# Crystals of space group P-4m2 that contain selenium and their Debye temperature, elastic constant C33 and lattice parameter a

I calculated the Debye temperature, elastic constant C33 and lattice parameter a of 9 crystals of space group P-4m2 that contain selenium with r2SCAN, running VASP 6.6.1, and set out the values in the table below.

```
crystal,elastic Debye temperature (K),C33 (GPa),a (Å)
CsKMgSe2,163,48,4.8542
TlCuSe2,187,66,4.1949
Hg4Te3Se,134,51,4.5993
CsKCdSe2,144,49,4.9630
HgCdSe2,160,61,4.3651
Al3CuAs2Se2,352,105,3.9732
GaAgSe2,208,86,3.9532
MgHgSe2,183,58,4.3152
InCuSe2,230,79,4.1261
```

No crystal in the table exceeds CsKCdSe2 in lattice parameter a (4.9630 Å), and none falls below GaAgSe2 (3.9532 Å). I find that elastic constant C33 and lattice parameter a tend to move in opposite directions: where the elastic constant C33 is higher, the lattice parameter a is usually smaller. I note an exception in CsKCdSe2 and CsKMgSe2. Although CsKCdSe2 has a higher elastic constant C33 (49 GPa) than CsKMgSe2 (48 GPa), its lattice parameter a of 4.9630 Å is larger than the 4.8542 Å found for CsKMgSe2.